Calculations with r2SCAN+SOC in the unnamed plane-wave code give the density and volume per atom shown here. The set holds 18 crystals that contain platinum. One column is different. The mean atomic mass comes from the formula, not from the calculations.

```
crystal       structure  mean atomic mass (u)  density (g/cm³)  volume per atom (Å³)
Rb2PtCl6          Fm-3m                    64              3.9                 27.69
CsRbPtCl6         F-43m                    70              3.9                 29.26
Cs2PtCl6          Fm-3m                    75              4.0                 30.71
Al7Pt             Fm-3m                    48              5.2                 15.29
Al6CuPt2         I4/mmm                    68              6.8                 16.66
Mg2Pt            I4/mcm                    81              7.2                 18.71
Mg2PtSn        P6_3/mmc                    91              7.7                 19.42
Cd2Pt      antifluorite                   140             10.8                 21.58
Ta2Al3Pt           R-3m                   106             11.5                 15.42
CoPtO2             R-3m                    72             11.6                 10.23
Cu2Pt              Cmcm                   107             13.8                 12.89
TaAg2Pt2             Cm                   157             16.1                 16.19
CuPt3            P4/mmm                   162             18.7                 14.37
AgPt7             Fm-3m                   184             19.8                 15.43
CuPt7             Fm-3m                   179             19.9                 14.88
CuPt8            I4/mmm                   180             20.1                 14.92
AuPt7             Fm-3m                   195             20.9                 15.53
Pt3Ir            P4/mmm                   194             21.5                 15.04
```

As a rule, a higher density goes with a smaller volume per atom. Some crystals may not follow it. Not every crystal fits. AuPt7 has a higher density than CoPtO2 (20.9 g/cm³ against 11.6 g/cm³), but a larger volume per atom (15.53 Å³ against 10.23 Å³).

Heavier atoms explain the result. AuPt7 has a mean atomic mass of 195 u, while CoPtO2 has 72 u. So AuPt7 is denser, although each of its atoms takes up more room. Density is mass over volume per atom. Another case goes against the trend. Compare Cd2Pt with Al7Pt. For density, Cd2Pt leads with 10.8 g/cm³, while Al7Pt has 5.2 g/cm³. For volume per atom, the order does not follow: Cd2Pt has 21.58 Å³, Al7Pt has 15.29 Å³, so the value for Cd2Pt is larger. Why is Cd2Pt denser than Al7Pt? Its atoms take up more room, but they are heavier. The mean atomic mass is 140 u for Cd2Pt and 48 u for Al7Pt. Since density is mass over volume per atom, the heavier atoms decide it. Of all the crystals here, Cs2PtCl6 has the largest volume per atom. Its value is 30.71 Å³. The smallest volume per atom is that of CoPtO2, 10.23 Å³. Replace one element by the next one down its group: CuPt7 14.88 Å³, AgPt7 15.43 Å³, AuPt7 15.53 Å³. Each step raises the volume per atom. Of the crystals listed, 3 contain chlorine. On average their volume per atom is 29.22 Å³, against 15.77 Å³ for the rest.